## Calculated minimum direct gap and volume per atom of crystals that contain magnesium

Calculations with PBE in SIESTA 5.4.2 provided the minimum direct gap and volume per atom for the 11 crystals that contain magnesium in the following table. No calculation is needed for the mean atomic mass, which is determined by the formula.

```
crystal             minimum direct gap (eV)  mean atomic mass (u)  volume per atom (Å³)
MgGa2O4 (Imma)                          2.2                  32.5                  10.7
MgZnO2 (Pmm2)                           1.6                  30.4                  12.4
LuYMgO4 (I4mm)                          3.4                  50.3                  12.1
MgSiN2 (I-42d)                          3.7                  20.1                  10.9
Mg3ZnO4 (Pmmm)                          3.2                  25.3                   9.9
Mg3As2 (Pn-3m)                          0.6                  44.6                  24.4
BaMgSO (R3m)                            2.5                  52.4                  20.6
Mg2Zn3Hg3S8 (P3m1)                      0.6                  68.9                  23.9
Mg2SiGeN4 (I-4)                         3.3                  25.7                  11.6
Sr2MgWO6 (I4/m)                         2.9                  47.9                  12.8
Mg2CdN2 (P-3m1)                         0.6                  37.8                  13.2
```

Of all entries, Mg3As2 has the largest volume per atom (24.4 Å³) and Mg3ZnO4 the smallest (9.9 Å³). In general, a higher mean atomic mass goes with a larger volume per atom in this table, though not in every case. One case against the tendency: LuYMgO4, with a higher mean atomic mass than Mg2CdN2 (50.3 u against 37.8 u), has a volume per atom of 12.1 Å³, which is smaller than the 13.2 Å³ of Mg2CdN2. Likewise, the pair of MgGa2O4 and Mg2SiGeN4 does not follow the pattern, since MgGa2O4 has the higher mean atomic mass (32.5 u against 25.7 u) while its volume per atom (10.7 Å³) is smaller than that of Mg2SiGeN4 (11.6 Å³).